**Films with (100) faces that contain oxygen: work function and surface energy**

The values in the table come from PBE calculations in Quantum ESPRESSO and give the work function and surface energy of 11 films with (100) faces that contain oxygen.

| crystal | crystal structure | film | work function (eV) | surface energy (J/m²) |
|---|---|---|---|---|
| Na2La2Sb2O(100) | Imm2 | 7.0 Å | 3.15 | 0.6 |
| TiWO4(100) | Cmmm | 6.7 Å | 4.61 | 0.6 |
| VMnO4(100) | Cmmm | 9.5 Å | 6.43 | 0.6 |
| LaSbSe2O(100) | P4/nmm | 6.1 Å | 3.99 | 0.7 |
| TiIrO4(100) | I-4m2 | 5.8 Å | 5.65 | 0.8 |
| NbVO4(100) | P-42_1m | 7.1 Å | 5.35 | 0.9 |
| HfWO4(100) | I-4m2 | 8.1 Å | 3.43 | 0.9 |
| Na6PbO5(100) | I4mm | 3.9 Å | 3.52 | 0.9 |
| NbO2(100) | C2/m | 12.4 Å | 2.92 | 1.2 |
| LiAuO(100) | I4/mmm | 4.6 Å | 5.33 | 1.5 |
| RhIrO4(100) | Cmmm | 9.6 Å | 6.29 | 1.6 |

In this table, the work function does not follow the surface energy in any clear way. VMnO4(100) has the largest work function in the table, 6.43 eV, and NbO2(100) has the smallest, 2.92 eV.